## Table of minimum direct gap, electron affinity and ionisation energy for films that contain arsenic

Calculations with LDA in GPAW 26.7.0 provide the minimum direct gap, electron affinity and ionisation energy of 18 films that contain arsenic, which are given in the table below. The geometries entering these calculations come from an earlier relaxation with r2SCAN.

```
crystal,crystal structure,film,minimum direct gap (eV),electron affinity (eV),ionisation energy (eV)
Al2AsP(11-20),R3m,3.9 Å,2.2,3.939,6.1
Al2GaAsP2(010),Imm2,3.9 Å,2.0,3.850,5.8
GaInAs2(11-20),P3m1,4.1 Å,1.7,3.965,5.6
GaAlAs2(100),Pmn2_1,6.1 Å,0.4,5.088,5.4
Al2GaAs2P(010),Imm2,17.8 Å,1.5,4.473,5.4
Ga2InAsP2(010),Cm,8.0 Å,1.3,4.238,5.4
AlAs(110),–,"12 Å, As at the surface",1.6,4.372,5.4
AlGa2As3(100),Imm2,8.0 Å,1.2,4.286,5.3
AlGaSbAs(11-20),R3m,4.2 Å,1.6,3.732,5.3
Al3BiSbAs(11-20),P3m1,4.3 Å,1.7,3.629,5.2
MgBe2As2(11-20),P-3m1,7.5 Å,1.1,4.058,5.2
AlGa4As5(010),Cm,8.1 Å,1.3,4.121,5.2
Ga2AsN(11-20),R3m,7.2 Å,0.6,4.636,5.2
AlIn2As3(010),Imm2,12.6 Å,0.8,4.379,5.1
Al4Sb2AsP(010),Cm,10.4 Å,0.8,4.498,5.0
InAs(110),zinc blende,8.6 Å,0.8,4.192,5.0
Ga3In3Sb2As4(010),Cm,12.8 Å,0.5,4.224,4.7
GaIn2SbAs2(010),Imm2,12.9 Å,0.5,4.214,4.7
```

Al2AsP(11-20) shows the largest minimum direct gap in the table (2.2 eV), while the smallest belongs to GaAlAs2(100) (0.4 eV). As the minimum direct gap increases, the ionisation energy mostly increases too. Al3BiSbAs(11-20) and GaAlAs2(100) form an exception: with minimum direct gap values of 1.7 eV and 0.4 eV, the ionisation energy of Al3BiSbAs(11-20) (5.2 eV) is lower than that of GaAlAs2(100) (5.4 eV). Another case that does not follow the tendency concerns AlGaSbAs(11-20) and Ga2InAsP2(010). AlGaSbAs(11-20) has the larger minimum direct gap of the two (1.6 eV compared with 1.3 eV), whereas its ionisation energy is lower, at 5.3 eV compared with 5.4 eV for Ga2InAsP2(010). The 5 crystals that contain phosphorus have a mean minimum direct gap of 1.6 eV, while the others have one of 1.1 eV.